**Films that contain zinc: calculated electron affinity and band gap**

For 11 films that contain zinc we collect here the electron affinity and band gap, obtained from calculations with LDA in GPAW. The crystal structures had been relaxed beforehand with r2SCAN.

| crystal | crystal structure | film | electron affinity (eV) | band gap (eV) |
|---|---|---|---|---|
| Zn2BeS3(11-20) | P3m1 | 3.7 Å | 3.3 | 3.29 |
| MgZn2Te3(11-20) | P3m1 | 4.4 Å | 3.4 | 2.44 |
| Zn3TeSeS(100) | Imm2 | 4.0 Å | 3.4 | 2.03 |
| ZnCdTe2(11-20) | P3m1 | 4.4 Å | 3.5 | 2.33 |
| MgZn2CdS4(010) | Cm | 3.9 Å | 3.6 | 2.98 |
| MgZnTe2(11-20) | P3m1 | 8.8 Å | 3.7 | 2.10 |
| Zn2TeSe(11-20) | P3m1 | 8.4 Å | 3.9 | 1.85 |
| ZnS(110) | zinc blende | 7.6 Å | 3.9 | 2.32 |
| CaZn2P2(10-11) | P-3m1 | 6.1 Å | 4.2 | 0.87 |
| ZnSe(10-10) | P6_3mc | 10.3 Å | 4.5 | 1.35 |
| Zn2AgBO4(100) | I-42m | 7.1 Å | 6.1 | 0.70 |

In this set, no crystal exceeds Zn2AgBO4(100) in electron affinity (6.1 eV), and none falls below Zn2BeS3(11-20) (3.3 eV). The band gap and the electron affinity broadly run against each other: where the band gap is larger, the electron affinity is usually smaller. A counterexample is provided by MgZn2CdS4(010) and Zn3TeSeS(100). With a band gap of 2.98 eV, MgZn2CdS4(010) lies above Zn3TeSeS(100) at 2.03 eV, but its electron affinity, at 3.6 eV, is larger than the 3.4 eV found for Zn3TeSeS(100).